**A table of crystals that contain niobium with formation energy and effective electron mass**

We ran PBEsol in SIESTA on 8 crystals that contain niobium. What came out is the formation energy and effective electron mass you see in the table.

| crystal | formation energy (eV/atom) | electron mass (mₑ) |
|---|---|---|
| Na2Li2ScNbN4 (Pm) | -1.023 | 0.4 |
| Na3LiNb4N8 (R-3m) | -1.140 | 0.6 |
| Li2NbBiO6 (R-3) | -1.895 | 0.7 |
| Na3LiNb4O12 (R3) | -2.722 | 1.0 |
| YNbO4 (Imm2) | -3.114 | 1.1 |
| Nb2GaInO8 (P2) | -2.464 | 1.2 |
| YNbO4 (P2/c) | -3.325 | 1.8 |
| BaNb2O6 (P-31m) | -3.111 | 2.8 |

Put the effective electron mass next to the formation energy. Mostly, when one goes up, the other goes down. The trend isn't perfect. Compare Nb2GaInO8 with Na3LiNb4O12. Effective electron mass: 1.2 mₑ and 1.0 mₑ. Formation energy: -2.464 eV/atom and -2.722 eV/atom. So Nb2GaInO8 has the larger effective electron mass, but its formation energy is higher. Mean formation energy: -1.695 eV/atom for the 4 crystals that contain lithium, -3.003 eV/atom for the others.